We report here the maximum gap near the Fermi level and defect formation energy of 9 point defects in crystals that contain silicon. Each value comes from a PBEsol calculation run in VASP.

```
crystal	crystal structure	defect	max. gap near the Fermi level (eV)	defect formation energy (eV)
Hf2SiGeO8	I-4	Li interstitial, cell of 25 atoms	3.7	1.6
SnSiO4	Pc	O vacancy (site 2 of 4), cell of 23 atoms	3.0	3.3
HfSiO4	Pmn2_1	O interstitial, cell of 49 atoms	2.8	1.7
Li4Cd2SiGeO8	Pm	O vacancy (site 4 of 6), cell of 31 atoms	2.5	3.7
SiSn3O8	R-3	H interstitial, cell of 25 atoms	1.2	0.7
TiSi4C5	R3m	C interstitial, cell of 41 atoms	0.6	1.5
SiGe	zinc blende	Si-on-Ge antisite, cell of 32 atoms	0.5	0.0
Si5Ge3	Cm	Ge-on-Si antisite (site 2 of 5), cell of 32 atoms	0.4	0.0
SiGe4	Imma	Si-on-Ge antisite (site 4 of 4), cell of 30 atoms	0.2	0.0
```

If the table is split into the 5 crystals that contain oxygen and the remainder, the mean defect formation energy is 2.2 eV in the first group and 0.4 eV in the second. When the crystals are compared pairwise, the one with the larger maximum gap near the Fermi level mostly has the higher defect formation energy too. An exception is found in the Li interstitial in Hf2SiGeO8 and the O vacancy in Li4Cd2SiGeO8. The maximum gap near the Fermi level is 3.7 eV for the Li interstitial in Hf2SiGeO8 and 2.5 eV for the O vacancy in Li4Cd2SiGeO8, so the Li interstitial in Hf2SiGeO8 has the larger maximum gap near the Fermi level, while its defect formation energy, 1.6 eV, is lower than that of the O vacancy in Li4Cd2SiGeO8, 3.7 eV.

The defects are neutral, and their energies refer to atoms exchanged with the pure elements.